Calculated minimum direct gap, volume per atom, effective electron mass and formation energy for crystals of space group P-6m2

This entry records minimum direct gap, volume per atom, effective electron mass and formation energy for 6 crystals of space group P-6m2. None of the values are measured: each comes from a PBEsol calculation in VASP.

```
crystal    minimum direct gap (eV)  volume per atom (Å³)  electron mass (mₑ)  formation energy (eV/atom)
La2ScAlO6                     3.33                  14.1                0.99                     -3.3681
LaMg2Te3F                     1.39                  24.8                0.35                     -1.6649
Pb3TeSe2                      0.72                  37.2                0.21                     -0.3489
Sc2ZnSnO6                     0.55                  12.0                0.45                     -2.4534
BaLa3As3S                     1.11                  33.9                1.14                     -1.3730
KSrSiO3F                      2.92                  18.1                0.57                     -2.6840
```

- The volume per atom is largest for Pb3TeSe2 (37.2 Å³) and smallest for Sc2ZnSnO6 (12.0 Å³).
- Formation energy and volume per atom broadly go together here: a higher formation energy usually comes with a larger volume per atom.
- Sc2ZnSnO6 goes against this: its formation energy is higher than that of La2ScAlO6 (-2.4534 eV/atom against -3.3681 eV/atom), yet its volume per atom is smaller (12.0 Å³ against 14.1 Å³).
- Averaged over the 3 crystals that contain oxygen, the volume per atom is 14.7 Å³. For the remainder the average is 32.0 Å³.